The table contains 13 films with (10-10) faces together with their mean nearest-neighbour distance, minimum direct gap, surface energy and electron affinity, which were calculated with r2SCAN in VASP.

\begin{tabular}{lrrrrrr}
\hline
crystal & crystal structure & film & mean nearest-neighbour distance (Å) & minimum direct gap (eV) & surface energy (J/m²) & electron affinity (eV) \\
\hline
AlN(10-10) & P6\_3/mmc & 11.4 Å & 1.884 & 2.363 & 2.09 & 2.44 \\
AlGa5N6(10-10) & P31m & 4.8 Å & 1.861 & 1.722 & 2.08 & 4.01 \\
AlP(10-10) & wurtzite & 10.0 Å & 2.315 & 2.350 & 0.92 & 3.74 \\
GaAs(10-10) & wurtzite & 10.3 Å & 2.416 & 1.368 & 0.61 & 3.77 \\
ZnS(10-10) & wurtzite & 13.1 Å & 2.288 & 2.795 & 0.50 & 3.42 \\
ZnSe(10-10) & P6\_3mc & 10.4 Å & 2.385 & 1.929 & 0.50 & 3.89 \\
MgTe(10-10) & P6\_422 & 10.3 Å & 2.747 & 2.400 & 0.42 & 3.50 \\
Cd2SeS(10-10) & P6\_3mc & 7.3 Å & 2.506 & 1.473 & 0.42 & 4.45 \\
GaSb(10-10) & wurtzite & 3.8 Å & 2.620 & 1.842 & 0.42 & 3.68 \\
CdTe(10-10) & wurtzite & 15.8 Å & 2.803 & 1.554 & 0.24 & 3.99 \\
ZnPbSeS(10-10) & P6\_3mc & 10.2 Å & 2.490 & 1.597 & 0.21 & 4.00 \\
HgS(10-10) & wurtzite & 7.2 Å & 2.485 & 0.912 & 0.19 & 4.83 \\
CsICl2(10-10) & R-3m & 7.2 Å & 2.797 & 2.530 & 0.12 & 3.66 \\
\hline
\end{tabular}

When the crystals were compared, those with a larger electron affinity mostly had a smaller minimum direct gap. The trend was broken by AlGa5N6(10-10) and GaAs(10-10): although the electron affinity of AlGa5N6(10-10) (4.01 eV) was larger than that of GaAs(10-10) (3.77 eV), its minimum direct gap (1.722 eV) was larger than that of GaAs(10-10) (1.368 eV).